Using VASP at the r2SCAN level, we have calculated the elastic constant C13, mean nearest-neighbour distance and bulk modulus of 10 crystals that contain cadmium. The results are collected in the table below.

```
crystal            C13 (GPa)  mean nearest-neighbour distance (Å)  bulk modulus (GPa)
Cd2HgTe3 (P3m1)         26.9                                2.841                40.2
MgCdSe2 (P-3m1)         40.2                                2.788                68.2
Cd2HgS3 (P3m1)          43.0                                2.553                59.7
MgCdTe2 (P-3m1)         34.1                                3.002                52.2
KYCdN2 (P-4m2)          10.5                                2.463                43.8
Cd2HgSe3 (P3m1)         36.3                                2.664                51.1
CdO (wurtzite)          94.6                                2.200               100.6
MgCd2Te2Se (P3m1)       29.0                                2.708                42.8
SrCdO2 (P4/mmm)         64.2                                2.464               112.9
AlCdAsSe (R3m)          38.9                                2.482                63.3
```

Across the table, the elastic constant C13 spans from 10.5 GPa in KYCdN2 up to 94.6 GPa in CdO. On the whole, the data show a positive tendency, with a higher elastic constant C13 mostly found alongside a higher bulk modulus. One exception is MgCdSe2 relative to Cd2HgS3. The bulk modulus is 68.2 GPa for MgCdSe2 and 59.7 GPa for Cd2HgS3, but the elastic constant C13 of MgCdSe2, 40.2 GPa, is lower than the 43.0 GPa of Cd2HgS3. A monotonic decrease in the elastic constant C13 is found for Cd2HgS3 43.0 GPa, Cd2HgSe3 36.3 GPa, Cd2HgTe3 26.9 GPa, whose members differ by one element from the same group.